### Calculated shear modulus and Debye temperature of crystals of space group I4/mmm

For 7 crystals of space group I4/mmm I have computed the shear modulus and Debye temperature with PET-OMat-S+D3(BJ), using UPET. The results are collected in the table below.

\begin{tabular}{lrr}
\hline
crystal & shear modulus (GPa) & elastic Debye temperature (K) \\
\hline
Sc2AlN3 & 165 & 940 \\
Sc2InN3 & 126 & 676 \\
Mg4ZnO5 & 113 & 803 \\
Cs2Ca2BrCl5 & 14 & 219 \\
Cs2Ca2Br5Cl & 13 & 187 \\
Cs5Sr2Sb3 & 9 & 130 \\
Cs5Sr2Bi3 & 8 & 112 \\
\hline
\end{tabular}

The highest shear modulus in the table belongs to Sc2AlN3 and the lowest to Cs5Sr2Bi3. A higher Debye temperature goes, in most cases, with a higher shear modulus. A counterexample: Mg4ZnO5 (Debye temperature 803 K, shear modulus 113 GPa) and Sc2InN3 (Debye temperature 676 K, shear modulus 126 GPa). The Debye temperature of Mg4ZnO5 is higher, yet its shear modulus is lower.